### Calculated density and density of states near the Fermi level for crystals of space group P-6

The table below lists the density and density of states near the Fermi level of 12 crystals of space group P-6, calculated with PBE in VASP.

```
crystal      density (g/cm³)  DOS within 0.2 eV of the Fermi level (states/eV per atom)
Ca2CuS3                  2.4                                                        0.7
Ta2WN3                  14.3                                                        0.4
Ta2NbN3                 11.9                                                        0.1
Sr3Hg3As2P               7.2                                                        0.4
Ba2CuS3                  3.4                                                        0.7
Pd3Pt3Si2Ge             12.7                                                        0.2
Hf6AlBSb                11.7                                                        0.5
CaMgCuS3                 3.0                                                        0.5
MgHgPbSe3                6.7                                                        0.6
Sr2CuS3                  3.0                                                        0.6
CuPb2S3                  5.4                                                        0.8
Ti6AlBSb                 5.1                                                        0.7
```

Of the crystals in the table, Ta2WN3 had the highest density (14.3 g/cm³) and Ca2CuS3 the lowest density (2.4 g/cm³). In most cases, the crystals with the higher density showed the lower density of states near the Fermi level. CuPb2S3 and CaMgCuS3 went against the tendency. The density was higher for CuPb2S3 (5.4 g/cm³) than for CaMgCuS3 (3.0 g/cm³), while the density of states near the Fermi level of CuPb2S3 (0.8 states/eV per atom) was higher than that of CaMgCuS3 (0.5 states/eV per atom). Replacing one element by heavier members of its group gave the series Ca2CuS3 2.4 g/cm³, Sr2CuS3 3.0 g/cm³, Ba2CuS3 3.4 g/cm³. The density increased at each step.